This entry records the electron affinity and band gap of 7 films that contain indium. The values came from r2SCAN+D4 calculations run in the unnamed code.

| crystal | crystal structure | film | electron affinity (eV) | band gap (eV) |
|---|---|---|---|---|
| GaIn2As3(11-20) | – | 11 Å, As at the surface | 4.2 | 1.056 |
| In2S3(10-10) | R-3c | 5.7 Å | 4.4 | 2.325 |
| Ga5In10Sb4As11(11-20) | – | 11 Å, Sb at the surface | 4.0 | 0.998 |
| In2O3(0001) | R-3c | 4.8 Å | 4.0 | 1.661 |
| In2CuAsSe2(100) | I-4m2 | 8.4 Å | 4.4 | 0.340 |
| In5Sb2P3(11-20) | R3m | 8.7 Å | 3.8 | 1.319 |
| InAg2BS4(100) | I-4 | 13.9 Å | 3.6 | 1.571 |

Comparing the band gap with the electron affinity gave no clear pattern for this set.